Calculations with PBEsol in GPAW have given us the elastic constant C11 and volume per atom of 14 crystals of space group Fm-3m, which are set out in the table below. No calculation stands behind the mean atomic mass, which we obtained from the formula of each crystal.

<table>
<tr><th>crystal</th><th>C11 (GPa)</th><th>mean atomic mass (u)</th><th>volume per atom (Å³)</th></tr>
<tr><td>Cs3Bi</td><td>12.6</td><td>152</td><td>48.50</td></tr>
<tr><td>Rb3Bi</td><td>13.5</td><td>116</td><td>44.18</td></tr>
<tr><td>K3Bi</td><td>16.6</td><td>82</td><td>38.85</td></tr>
<tr><td>K3Sb</td><td>17.3</td><td>60</td><td>36.65</td></tr>
<tr><td>Cs2AgAsBr6</td><td>50.6</td><td>93</td><td>31.63</td></tr>
<tr><td>Cs2NaYCl6</td><td>44.1</td><td>59</td><td>30.11</td></tr>
<tr><td>Cs2ReCl6</td><td>19.3</td><td>74</td><td>29.43</td></tr>
<tr><td>Na3Sb</td><td>26.5</td><td>48</td><td>25.76</td></tr>
<tr><td>LaAg3</td><td>79.0</td><td>116</td><td>21.82</td></tr>
<tr><td>Li3Mg</td><td>21.5</td><td>11</td><td>20.15</td></tr>
<tr><td>HfVF6</td><td>238.6</td><td>43</td><td>16.61</td></tr>
<tr><td>Li3Au</td><td>39.3</td><td>54</td><td>15.30</td></tr>
<tr><td>Li3P</td><td>68.8</td><td>13</td><td>13.06</td></tr>
<tr><td>Sr2YFeO6</td><td>291.7</td><td>42</td><td>12.84</td></tr>
</table>

The highest elastic constant C11 in the table belongs to Sr2YFeO6 (291.7 GPa), and the lowest to Cs3Bi (12.6 GPa). Looking across the table, the elastic constant C11 and the volume per atom mostly move in opposite directions, so that a higher elastic constant C11 usually comes with a smaller volume per atom. This tendency does not hold everywhere. Cs2AgAsBr6 has a higher elastic constant C11 than Li3Mg (50.6 GPa against 21.5 GPa), yet its volume per atom of 31.63 Å³ is larger than the 20.15 Å³ of Li3Mg. Along K3Bi 16.6 GPa, Rb3Bi 13.5 GPa, Cs3Bi 12.6 GPa, where only one element is replaced by the next one down its group, each step brings a drop in the elastic constant C11.